Calculated isotopically pure lattice thermal conductivity at 300 K and maximum zone-centre phonon frequency without LO shift of crystals that contain copper

We calculate the isotopically pure lattice thermal conductivity at 300 K and maximum zone-centre phonon frequency without LO shift of 11 crystals that contain copper with r2SCAN, using the unnamed code, and collect the results in the table below. Unlike the other columns, the mean atomic mass results from the formula alone.

```
crystal	structure	lattice thermal conductivity at 300 K, single isotopes (W/(m K))	max. phonon at Γ, no LO shift (cm⁻¹)	mean atomic mass (u)
Cu2ZnSnS4	P-42c	9.27	356.76	55
CuGeAsTe	R3m	12.60	246.40	85
Cu2ZnSnS4	I-4	9.66	344.06	55
Tl2CuAgTe4	I-4	2.48	160.45	136
Cu2SnS3	Imm2	6.42	350.08	57
Cu3SbTe4	I-42m	6.11	172.55	103
InCuSe2	P3m1	3.93	230.67	84
CuBiS2	Pnma	2.78	320.96	84
ZnCu2PbS4	I-4	6.31	299.06	66
YCuS2	Pnma	2.35	371.72	54
AlCuSe2	I-42d	5.90	367.01	62
```

The mean atomic mass and the maximum zone-centre phonon frequency without LO shift tend to run in opposite directions: where the mean atomic mass is higher, the maximum zone-centre phonon frequency without LO shift is usually lower. A case that does not fit is the comparison of AlCuSe2 (mean atomic mass 62 u, maximum zone-centre phonon frequency without LO shift 367.01 cm⁻¹) with Cu2ZnSnS4 (I-4) (mean atomic mass 55 u, maximum zone-centre phonon frequency without LO shift 344.06 cm⁻¹), where the higher mean atomic mass is accompanied by a higher maximum zone-centre phonon frequency without LO shift.

YCuS2 gives the highest maximum zone-centre phonon frequency without LO shift, 371.72 cm⁻¹. At the other end, Tl2CuAgTe4 gives 160.45 cm⁻¹. For the 3 crystals that contain tellurium, the mean maximum zone-centre phonon frequency without LO shift is 193.13 cm⁻¹, compared with 330.04 cm⁻¹ for the rest.